The table below gives the density of states near the Fermi level and volume per atom of 10 crystals that contain carbon, which I calculated with r2SCAN+D3(BJ) in GPAW. Note on the table: the mean atomic mass is taken from the formula and is not a calculated quantity.

```
crystal  structure  DOS within 0.2 eV of the Fermi level (states/eV per atom)  mean atomic mass (u)  volume per atom (Å³)
SiC        WC type                                                      0.262                  20.0                  8.92
GeC      rock salt                                                      0.384                  42.3                 10.10
GeC      NiAs type                                                      0.220                  42.3                 10.33
GeC        WC type                                                      0.342                  42.3                 10.92
SiP2C       Pmn2_1                                                      0.058                  25.5                 14.63
GeC           Imm2                                                      0.049                  42.3                 14.95
BaAl2C2      P-3m1                                                      0.200                  43.1                 15.23
As2TeC2      P-3m1                                                      0.211                  60.3                 16.28
SiAs2C      Pmn2_1                                                      0.052                  47.5                 16.94
Sn2CS2      I4/mmm                                                      0.260                  62.7                 17.92
```

Where the mean atomic mass is higher, the volume per atom tends to be larger too. GeC (rock salt) and SiP2C go against this: GeC (rock salt) has the higher mean atomic mass of the two (42.3 u against 25.5 u), yet its volume per atom is smaller (10.10 Å³ against 14.63 Å³).

I find a mean volume per atom of 11.57 Å³ for the 4 crystals that contain germanium and of 14.99 Å³ for the remainder. Although the mean atomic mass of GeC (rock salt) (42.3 u) is close to that of BaAl2C2 (43.1 u), their values of volume per atom, 10.10 Å³ and 15.23 Å³, are well separated. At the top end of volume per atom is Sn2CS2 with 17.92 Å³. At the bottom end is SiC with 8.92 Å³.